Calculated values, PBEsol in the unnamed plane-wave code: elastic constant C33 and maximum zone-centre phonon frequency without LO shift for 9 crystals of space group R-3m that contain silver, one row per crystal.

| crystal | C33 (GPa) | max. phonon at Γ, no LO shift (cm⁻¹) |
|---|---|---|
| Cs3K2AgSb2 | 38.49 | 182.57 |
| Na3AgO2 | 43.57 | 507.54 |
| Li6ZnAg | 51.49 | 370.48 |
| AgSnBi | 64.81 | 160.18 |
| Cu3AgO2 | 101.86 | 624.50 |
| Y4InAgHg2 | 122.81 | 144.86 |
| CuAgSn | 125.55 | 201.72 |
| Ag5Pt3 | 261.45 | 206.60 |
| Ti3Co4Ag | 287.78 | 303.34 |

Sorting by the maximum zone-centre phonon frequency without LO shift does not bring the elastic constant C33 into any recognisable order. The maximum zone-centre phonon frequency without LO shift runs from 144.86 cm⁻¹ for Y4InAgHg2 up to 624.50 cm⁻¹ for Cu3AgO2.